The table below lists the mean nearest-neighbour distance and minimum direct gap of 13 crystals that contain aluminium, calculated with PW91 in VASP. For clarity, the mean atomic mass is derived from the formula and is not a calculated result.

```
crystal             mean atomic mass (u)  mean nearest-neighbour distance (Å)  minimum direct gap (eV)
SrAl2B2O7 (R32)                     22.9                               1.5568                     4.73
AlB2N3 (I-4m2)                      15.1                               1.6545                     3.62
TaAlO4 (P-4m2)                      45.3                               1.9198                     2.97
GaAlN2 (P-4m2)                      31.2                               1.9219                     2.68
ScAlO3 (R-3c)                       24.0                               1.9284                     3.91
ScAl2GaN4 (P-42m)                   28.1                               1.9509                     3.25
LiAlO2 (R-3m)                       16.5                               1.9759                     6.37
InAlN2 (P-4m2)                      42.5                               1.9908                     1.04
AlB2As3 (I-4m2)                     45.6                               2.1843                     0.70
Al2SbP (R3m)                        51.7                               2.4675                     0.33
AlInAsP (Pmm2)                      61.9                               2.4755                     0.88
AlGa2InAs4 (P-4m2)                  72.6                               2.5141                     0.19
TaMnAlCo (F-43m)                    80.5                               2.5730                     0.15
```

The minimum direct gap and the mean atomic mass broadly move in opposite directions. Crystals with a larger minimum direct gap mostly have a lower mean atomic mass. One departure from the trend: SrAl2B2O7 has a larger minimum direct gap than AlB2N3 (4.73 eV versus 3.62 eV), while its mean atomic mass is higher (22.9 u versus 15.1 u). The largest minimum direct gap in the table belongs to LiAlO2 (6.37 eV), and the smallest to TaMnAlCo (0.15 eV).